# A comparison of shear modulus and bulk modulus across crystals of space group P-4m2

Listed below are the shear modulus and bulk modulus of 6 crystals of space group P-4m2, each of them calculated at the PBEsol level with GPAW 26.7.0.

```
crystal     shear modulus (GPa)  bulk modulus (GPa)
AlBN2                     176.2              268.98
Mg3HgS4                    17.1               58.43
In3CuP2Te2                 25.4               58.67
Co2NCl                     31.2              134.55
LiIn3P2Te2                 15.8               41.72
SiPb3                       9.1               37.31
```

Of all the crystals listed, AlBN2 shows the highest bulk modulus (268.98 GPa), while the lowest bulk modulus belongs to SiPb3 (37.31 GPa). The ranking of these crystals by bulk modulus coincides exactly with their ranking by shear modulus, with no exception.